## Computed volume per atom and density of crystals of space group R3m

For 8 crystals of space group R3m, the volume per atom and density given below were calculated with PBE using VASP 6.6.1.

| crystal | volume per atom (Å³) | density (g/cm³) |
|---|---|---|
| Ca2I | 37.8 | 3.0 |
| MgI2 | 39.4 | 3.9 |
| Mg2Cd3Te5 | 35.5 | 4.8 |
| GaAgI3 | 38.6 | 4.8 |
| CdTeSe3 | 28.9 | 5.5 |
| In3BiO3 | 20.7 | 6.9 |
| Bi2Te3 | 34.1 | 7.8 |
| WF | 15.8 | 10.7 |

- The volume per atom and the density tend to move in opposite directions: a larger volume per atom usually means a lower density.
- For MgI2 and Ca2I, the volume per atom is 39.4 Å³ and 37.8 Å³, and the density is 3.9 g/cm³ and 3.0 g/cm³. Here the crystal with the larger volume per atom has the higher density, against the tendency.
- Density is the ratio of mean atomic mass to volume per atom. For MgI2 the volume per atom is larger than for Ca2I, but the mass is larger by more: 93 u against 69 u. Hence MgI2 is the denser crystal.
- The density ranges from 3.0 g/cm³ for Ca2I to 10.7 g/cm³ for WF.
- A mean density of 3.9 g/cm³ holds for the 3 crystals that contain iodine, against 7.1 g/cm³ for the rest.